# Calculated density, density of states near the Fermi level and volume per atom of crystals that contain nitrogen

The values in the table were not taken from experiment but calculated with PBEsol in VASP 6.6.1: they gave the density, density of states near the Fermi level and volume per atom of 12 crystals that contain nitrogen. Whether all of these crystals can actually be made was not settled by the calculations, and some of them exist only on paper.

```
crystal     structure  density (g/cm³)  DOS within 0.2 eV of the Fermi level (states/eV per atom)  volume per atom (Å³)
Hf5C2N3        I4/mmm            13.62                                                        0.2                11.689
Hf4CN3           C2/m            13.80                                                        0.3                11.552
NbW2CN2         P-6m2            13.42                                                        0.3                10.321
TiNbCN            R3m             6.78                                                        0.3                10.210
Zr2Hf2TiN5       R-3m             9.79                                                        0.4                11.144
HfTi2CrN4        Cmmm             8.30                                                        0.4                 9.560
HfNbRu2N4        P3m1             9.04                                                        0.4                12.157
TiCrN2          P-6m2             5.28                                                        0.5                10.063
W2MoN3          P-6m2            13.91                                                        0.5                10.062
VWN2           Pmn2_1             9.79                                                        0.6                11.146
ZrHf5N2            C2            12.36                                                        0.7                16.992
NbRuN          P4/nmm             9.28                                                        0.7                12.405
```

Knowing the density of states near the Fermi level of a crystal in this set did not tell us much about its volume per atom.